Calculated distance to the site's neighbours and density of states near the Fermi level of point defects in crystals that contain molybdenum

The table below lists the distance to the site's neighbours and density of states near the Fermi level of 9 point defects in crystals that contain molybdenum, all of which I calculated with PBE in GPAW.

| crystal | crystal structure | defect | mean distance to neighbours (Å) | DOS within 0.4 eV of the Fermi level (states/eV per atom) |
|---|---|---|---|---|
| MoSiGe | I4mm | 20% Cu | 2.656 | 0.43 |
| MoSi2C3 | P3m1 | 25% Sb | 2.399 | 0.44 |
| WMoSi2Ge2 | P4mm | Mn-doped, cell of 24 atoms | 2.647 | 0.22 |
| WMo7N8 | P-6m2 | 14.3% Bi | 2.788 | 0.34 |
| W3MoSi8 | Pmmm | Ge-doped, cell of 24 atoms | 2.663 | 0.15 |
| MoH | P4_2/mmc | 6.25% F | 2.178 | 0.58 |
| HfNb2Mo3N6 | P-6m2 | 16.7% C | 2.182 | 0.43 |
| ZrHfMo4 | F-43m | 25% Cr | 2.627 | 0.69 |
| Zr2Rh3Mo | R-3m | Ta-doped, −1.5% biaxial strain in the (0001) plane, cell of 24 atoms | 3.073 | 0.93 |

Comparing the distance to the site's neighbours with the density of states near the Fermi level, I did not see a consistent pattern in these crystals. I found that Mn-doped WMoSi2Ge2 and ZrHfMo4 with 25% Cr are very close in distance to the site's neighbours, with 2.647 Å and 2.627 Å, while the density of states near the Fermi level is 0.22 states/eV per atom for the first and 0.69 states/eV per atom for the second. The 3 crystals that contain tungsten have a mean density of states near the Fermi level of 0.24 states/eV per atom, while the others have a mean of 0.58 states/eV per atom. I found the highest density of states near the Fermi level for Ta-doped Zr2Rh3Mo, at 0.93 states/eV per atom, while the lowest belongs to Ge-doped W3MoSi8, at 0.15 states/eV per atom.